### Computed gap between filled and empty levels and maximum atomic spin moment in point defects in crystals that contain oxygen

I ran HSE06 calculations in VASP for 8 point defects in crystals that contain oxygen, and the table gives the resulting gap between filled and empty levels and maximum atomic spin moment. The structures were not relaxed in these runs, as that had already been done with PBE.

\begin{tabular}{lrrrr}
\hline
crystal & crystal structure & defect & gap between filled and empty levels (eV) & max. spin moment of an atom (μB) \\
\hline
Rb2Sn2O3 & R-3m & Ca-doped, cell of 28 atoms & 0.00 & 0.150 \\
La2O3 & P-3m1 & Cu interstitial, +2\% biaxial strain in the (0001) plane, cell of 31 atoms & 0.93 & 0.193 \\
MgO & R-3m & P-doped, −2.4\% biaxial strain in the (111) plane, cell of 32 atoms & 0.00 & 0.340 \\
MgAlGaO4 & Imma & Bi-doped, cell of 28 atoms & 0.17 & 0.344 \\
BaTiO3 & P4mm & Ba vacancy, cell of 29 atoms & 0.28 & 0.426 \\
Cs2O & R-3m & Cs vacancy, cell of 35 atoms & 0.28 & 0.453 \\
HfO2 & P2\_1/c & F interstitial, cell of 25 atoms & 2.30 & 0.603 \\
CaSO4 & F-43m & S vacancy, cell of 23 atoms & 3.43 & 1.283 \\
\hline
\end{tabular}

There was a general tendency for a larger gap between filled and empty levels to go with a larger maximum atomic spin moment. The Cu interstitial in La2O3 and Bi-doped MgAlGaO4 did not fit this. The gap between filled and empty levels of the Cu interstitial in La2O3 was larger (0.93 eV against 0.17 eV), but its maximum atomic spin moment was smaller, 0.193 μB against 0.344 μB.